Values of maximum zone-centre phonon frequency without LO shift, transverse speed of sound and linear thermal expansion coefficient at 300 K obtained for crystals of three elements

The table below lists the maximum zone-centre phonon frequency without LO shift, transverse speed of sound and linear thermal expansion coefficient at 300 K of 11 crystals of three elements, as calculated with PBEsol in VASP 6.6.1.

```
crystal                max. phonon at Γ, no LO shift (cm⁻¹)  transverse speed of sound (km/s)  linear thermal expansion at 300 K (×10⁻⁶/K)
BaHI (P4/nmm)                                           800                               1.8                                           23
TaNbC2 (R-3m)                                           673                               4.5                                            5
FeW2B2 (Immm)                                           664                               3.8                                            5
Ga2PN (P3m1)                                            562                               3.4                                            6
Sc3InB (Pm-3m)                                          453                               3.6                                            9
Al2AsP (I-42d)                                          422                               3.7                                            3
Zn3CdS4 (Cm)                                            329                               2.5                                            6
Zn2TeS (P-4m2)                                          264                               2.3                                            8
ScNiSb (half-Heusler)                                   247                               3.3                                           10
K2AuBi (Cmcm)                                           155                               1.1                                           35
Pb3TeSe2 (P-3m1)                                        142                               1.9                                           19
```

No crystal in the table exceeded K2AuBi in linear thermal expansion coefficient at 300 K (35 ×10⁻⁶/K), and none fell below Al2AsP (3 ×10⁻⁶/K). The table showed a tendency for the linear thermal expansion coefficient at 300 K to be smaller in crystals where the transverse speed of sound was higher. Compared with Zn3CdS4, Sc3InB had a higher transverse speed of sound, 3.6 km/s against 2.5 km/s, and yet a larger linear thermal expansion coefficient at 300 K, 9 ×10⁻⁶/K against 6 ×10⁻⁶/K, contrary to the tendency.